Calculated surface energy and mean nearest-neighbour distance of films that contain lead

For 12 films that contain lead we compute the surface energy and mean nearest-neighbour distance with PBEsol, using the unnamed code, and collect the results in the table below.

\begin{tabular}{lrrrr}
\hline
crystal & crystal structure & film & surface energy (J/m²) & mean nearest-neighbour distance (Å) \\
\hline
SiSn2Pb(11-20) & R3m & 6.7 Å & 0.637 & 2.72 \\
Pb3Se2S(010) & Immm & 12.1 Å & 0.222 & 2.83 \\
Na2PbO2(010) & P2\_12\_12\_1 & 13.5 Å & 0.730 & 2.22 \\
MgAu2Sn2Pb(11-20) & R3m & 9.2 Å & 0.707 & 2.77 \\
PbSO3(010) & P2\_1/m & 8.0 Å & 0.434 & 1.74 \\
Pb2Bi2Te5(010) & Cm & 12.7 Å & 0.194 & 2.99 \\
Pb2TeSe(110) & Pmc2\_1 & 6.4 Å & 0.147 & 2.90 \\
PbS(110) & rock salt & 10.4 Å & 0.547 & 2.83 \\
GeSnPb3C3(11-20) & P3m1 & 9.9 Å & 0.850 & 2.27 \\
MoPb2(0001) & P6\_222 & 5.0 Å & 0.237 & 2.77 \\
Cd4PbS5(010) & C2/m & 5.8 Å & 0.783 & 2.64 \\
Si4Ge6SnPb(010) & Cm & 6.1 Å & 1.003 & 2.47 \\
\hline
\end{tabular}

A larger mean nearest-neighbour distance tends to go with a lower surface energy in this table. Cd4PbS5(010) and PbSO3(010) depart from the trend. With a mean nearest-neighbour distance of 2.64 Å, Cd4PbS5(010) exceeds PbSO3(010) (1.74 Å), yet the surface energy of Cd4PbS5(010), 0.783 J/m², is higher than that of PbSO3(010), 0.434 J/m². Likewise, PbS(110) reaches a larger mean nearest-neighbour distance than MoPb2(0001) (2.83 Å versus 2.77 Å) and still has a higher surface energy, with 0.547 J/m² against 0.237 J/m². Consider SiSn2Pb(11-20) and MoPb2(0001). Their mean nearest-neighbour distance nearly coincides at 2.72 Å and 2.77 Å, while the surface energy takes the distinct values 0.637 J/m² and 0.237 J/m².